# Calculated band gap, density and volume per atom of crystals of space group P-3m1

The table below lists the band gap, density and volume per atom of 9 crystals of space group P-3m1, which we calculate with PBEsol+D3(BJ) in GPAW. The formula fixes the mean atomic mass, so this column does not depend on the calculations.

```
crystal   mean atomic mass (u)  band gap (eV)  density (g/cm³)  volume per atom (Å³)
CaH2O2                    14.8          4.358              2.4                10.068
Mg3As2                    44.6          0.831              3.7                20.125
BaMg2Sb2                  85.9          0.741              4.7                30.204
Ga2SeS                    62.6          1.106              4.7                21.924
BSe                       44.9          1.415              4.9                15.304
La2O3                     65.2          3.779              6.9                15.612
Ag2AuSn                  132.9          0.000             12.3                17.974
InAg2Au                  131.9          0.000             12.6                17.445
CdAg2Au                  131.3          0.000             13.0                16.708
```

Averaged over the 3 crystals that contain gold, the band gap is 0.000 eV, compared with 2.038 eV for the rest. In most cases, a crystal with a larger band gap has a lower mean atomic mass. An exception is La2O3: its band gap of 3.779 eV is larger than that of Mg3As2 (0.831 eV), while its mean atomic mass of 65.2 u is higher than that of Mg3As2 (44.6 u). Measured band gaps are usually larger than those that PBEsol+D3(BJ) gives.